The following table gathers 11 crystals of space group P3m1, together with their volume per atom and density as calculated at the PET-OMat-S+D3(BJ) level in UPET 0.3.1. The mean atomic mass in the table is not a result of the calculations, since it follows directly from the chemical formula.

| crystal | mean atomic mass (u) | volume per atom (Å³) | density (g/cm³) |
|---|---|---|---|
| Mo2TeS3 | 69 | 18.909 | 6.1 |
| Sn3Se4S2 | 82 | 24.557 | 5.5 |
| AlGa2In3As6 | 80 | 25.696 | 5.2 |
| In2SeS | 85 | 27.683 | 5.1 |
| GaAlN2 | 31 | 10.953 | 4.7 |
| Ga2SeS | 63 | 22.934 | 4.5 |
| AlInAsP | 62 | 24.078 | 4.3 |
| YAl5N6 | 26 | 11.492 | 3.7 |
| AlGa2P3 | 43 | 20.222 | 3.5 |
| Al2SeS | 41 | 22.858 | 3.0 |
| AlBP2 | 25 | 15.597 | 2.7 |

As for the density, the two ends of the range are marked by Mo2TeS3 with 6.1 g/cm³ and by AlBP2 with 2.7 g/cm³. Crystals with a higher density tend to have a higher mean atomic mass as well.

Not every pair follows the trend. Compare Mo2TeS3 and In2SeS: the density is 6.1 g/cm³ for Mo2TeS3 and 5.1 g/cm³ for In2SeS, while the mean atomic mass is 69 u and 85 u, so here the mean atomic mass is lower for the crystal whose density is higher. For In2SeS, the heavier atoms are outweighed by the room they take up, with a volume per atom of 27.683 Å³ against 18.909 Å³ for Mo2TeS3. Dividing mass by volume per atom then gives In2SeS the lower density. For the 7 crystals in the table that contain aluminium, the density averages 3.9 g/cm³. The other crystals have a mean density of 5.3 g/cm³. If we follow one element down its group of the periodic table, keeping the rest fixed, the density rises at each step: Al2SeS 3.0 g/cm³, Ga2SeS 4.5 g/cm³, In2SeS 5.1 g/cm³.